# Table of Debye temperature, longitudinal speed of sound, shear modulus and density for crystals of space group Cmm2

Listed are 12 crystals of space group Cmm2 with their Debye temperature, longitudinal speed of sound, shear modulus and density, as calculated by PET-OMat-S in UPET.

```
crystal       elastic Debye temperature (K)  longitudinal speed of sound (km/s)  shear modulus (GPa)  density (g/cm³)
Li3TaTe2Se2                           111.9                                1.96                    4             3.77
TaNbWMo3                              340.2                                5.27                   84            12.44
Al2Ga2SbAs3                           321.8                                4.88                   36             4.44
NbW2Mo3                               378.9                                5.54                  106            12.71
TaWMo2Si8                             604.6                                7.19                  152             7.78
MnCu3Se2S2                            217.9                                3.34                   15             4.58
Co5Ir3                                404.4                                4.69                  118            14.66
Mg3Zn3Cd2S8                           304.5                                5.10                   23             3.43
W3Mo5                                 399.6                                5.65                  123            13.43
Mg3Zn3Cd2Te8                          186.4                                3.47                   15             4.76
Nb3W4Mo                               323.9                                5.02                   84            13.66
Na3LiBr2Cl2                           141.4                                3.19                    4             2.09
```

The density and the shear modulus tend to rise together, with a higher density usually accompanied by a higher shear modulus. One departure from this is found for Nb3W4Mo compared with TaWMo2Si8. The density is higher for Nb3W4Mo (13.66 g/cm³ against 7.78 g/cm³), but the shear modulus is lower (84 GPa against 152 GPa). A mean density of 12.00 g/cm³ is obtained for the 5 crystals that contain molybdenum, compared with 5.39 g/cm³ for the rest.